### Data on Fermi velocities for crystals of space group P3m1

Using VASP with r2SCAN+rVV10, we calculated the Fermi velocities of 9 crystals of space group P3m1, and the results are collected in the table. Geometries come from an earlier relaxation with PBE+D3(BJ). Unlike the other columns, the mean atomic mass comes directly from the formula, not from calculation.

| crystal | mean Fermi velocity (×10⁵ m/s) | mean atomic mass (u) |
|---|---|---|
| ZrTeSe | 4.0 | 99.3 |
| TaNF | 2.3 | 71.3 |
| TaAsF | 7.6 | 91.6 |
| TaPF | 4.0 | 77.0 |
| InAuO2 | 1.1 | 85.9 |
| NbBiBr | 4.2 | 127.3 |
| TiSeS | 3.6 | 53.0 |
| NbAsBr | 3.9 | 82.6 |
| TaSbF | 6.2 | 107.2 |

In general, a higher mean atomic mass goes with a higher Fermi velocity in this table. InAuO2 and TaPF run against this tendency: InAuO2 has the higher mean atomic mass of the two (85.9 u against 77.0 u), yet its Fermi velocity is lower (1.1 ×10⁵ m/s against 4.0 ×10⁵ m/s).

Crystals that contain tantalum, 4 in all, reach a mean Fermi velocity of 5.0 ×10⁵ m/s. The remaining ones come to 3.4 ×10⁵ m/s. At 7.6 ×10⁵ m/s, the Fermi velocity of TaAsF is the highest listed. InAuO2 sits at the other end with 1.1 ×10⁵ m/s. No monotonic trend in Fermi velocity appears down the group: TaNF 2.3 ×10⁵ m/s, TaPF 4.0 ×10⁵ m/s, TaAsF 7.6 ×10⁵ m/s, TaSbF 6.2 ×10⁵ m/s.